Distance to the site's neighbours, change in volume per atom and substitution energy in point defects in crystals that contain zirconium

This table covers 9 point defects in crystals that contain zirconium. It gives their distance to the site's neighbours, change in volume per atom and substitution energy, calculated with SevenNet-0. The program was SevenNet.

```
crystal    crystal structure                      defect  mean distance to neighbours (Å)  change in volume (%)  substitution energy (eV)
ZrTa2C3                P-3m1  Ti-doped, cell of 24 atoms                           2.2673                 -1.80                     0.098
Zr6CN3                    R3   O-doped, cell of 40 atoms                           2.3497                 -0.20                    -1.550
Ba2ZrNbO6             P4/mmm   N-doped, cell of 40 atoms                           2.0109                  0.02                     2.422
Zr2TiGeO8               Pmmm   F-doped, cell of 36 atoms                           2.3078                  1.13                    -0.785
ZrHf2TiO8                I-4  Sc-doped, cell of 24 atoms                           2.2512                  1.23                     2.491
ZrN                rock salt  Sb-doped, cell of 32 atoms                           2.5027                  1.79                     6.056
Zr3O                  P6_322  Cl-doped, cell of 24 atoms                           2.4606                  2.32                     4.248
Zr5Al2C3                R-3m   P-doped, cell of 30 atoms                           2.5204                  2.52                    -0.366
Zr3CN2                  C2/m  Si-doped, cell of 24 atoms                           2.4999                  4.19                     3.015
```

The change in volume per atom ranges from -1.80 % for Ti-doped ZrTa2C3 to 4.19 % for Si-doped Zr3CN2. The change in volume per atom and the distance to the site's neighbours tend to rise together. A larger change in volume per atom usually comes with a larger distance to the site's neighbours.

Compare Sc-doped ZrHf2TiO8 and O-doped Zr6CN3. The change in volume per atom of Sc-doped ZrHf2TiO8 is larger: 1.23 % against -0.20 %. But its distance to the site's neighbours is smaller: 2.2512 Å against 2.3497 Å. N-doped Ba2ZrNbO6 is also an exception. Its change in volume per atom is larger than that of Ti-doped ZrTa2C3, 0.02 % against -1.80 %. Yet its distance to the site's neighbours is smaller: 2.0109 Å against 2.2673 Å.

All defects carry no charge. Energies are given for exchange of atoms with the pure elements.